The band gap and ionisation energy were calculated for 9 films with (001) faces. The method is PW91. The program is VASP. Relaxation of the structures was done earlier, with PBEsol.

```
crystal       crystal structure    film  band gap (eV)  ionisation energy (eV)
TiO2(001)              I4_1/amd  12.0 Å           1.40                   6.216
SrNiO2(001)                Cmcm   7.4 Å           0.22                   3.432
AlNO4(001)                 P2_1   7.9 Å           1.76                   8.270
SiGeN2O(001)               P2_1   9.6 Å           2.67                   6.528
SiO2(001)              P4_12_12   7.0 Å           3.62                   8.132
YNbO4(001)                 P2/c  13.1 Å           3.32                   7.241
ZrHfO4(001)                P2_1  10.5 Å           2.23                   3.831
MgZr2O5(001)               Cmcm  15.6 Å           3.78                   5.403
LiAlO2(001)            P4_12_12   4.7 Å           3.51                   6.132
```

The ionisation energy is highest for AlNO4(001) (8.270 eV) and lowest for SrNiO2(001) (3.432 eV). No clear tendency connects the ionisation energy with the band gap in these crystals.